# Crystals that contain silicon: calculated volume per atom, formation energy and minimum direct gap

Below we give the volume per atom, formation energy and minimum direct gap for 12 crystals that contain silicon, as calculated with optB88-vdW in CP2K. Unlike the other columns, the mean atomic mass is not a calculated result. It follows from the formula alone.

| crystal | volume per atom (Å³) | formation energy (eV/atom) | mean atomic mass (u) | minimum direct gap (eV) |
|---|---|---|---|---|
| ZnAg2SiSe4 (I-4) | 25.065 | −0.362 | 78.1 | 0.7 |
| Zn2SiGeAs4 (I-4) | 23.244 | −0.172 | 66.4 | 0.2 |
| Si7Ge4Sn3 (Cm) | 24.561 | 0.104 | 60.2 | 0.4 |
| HfSiC2 (R3m) | 13.120 | −0.155 | 57.6 | 1.3 |
| HfSiGeN4 (Cm) | 11.095 | −0.867 | 47.9 | 0.3 |
| HfSiGe3SnN8 (Pm) | 13.637 | −0.440 | 46.8 | 1.4 |
| HfSi2N4 (P2_1/m) | 12.368 | −1.313 | 41.5 | 2.4 |
| ZrSiGe3SnN8 (Pm) | 13.787 | −0.394 | 40.6 | 1.4 |
| Si7Ge (P-43m) | 20.788 | 0.013 | 33.7 | 0.6 |
| SiS2 (I-42d) | 21.844 | −0.788 | 30.7 | 3.3 |
| Si3Ge2C5 (P3m1) | 11.195 | 0.028 | 29.0 | 3.4 |
| Si5GeN8 (Pm) | 10.928 | −1.051 | 23.2 | 4.3 |

With 4.3 eV, Si5GeN8 reaches the largest minimum direct gap of the set. Zn2SiGeAs4 marks the other end with 0.2 eV. The minimum direct gap and the mean atomic mass run in opposite directions: where the minimum direct gap is larger, the mean atomic mass is usually lower. The trend does not hold for ZnAg2SiSe4 and HfSiGeN4. Although the minimum direct gap of ZnAg2SiSe4 is larger (0.7 eV against 0.3 eV), its mean atomic mass is higher (78.1 u against 47.9 u).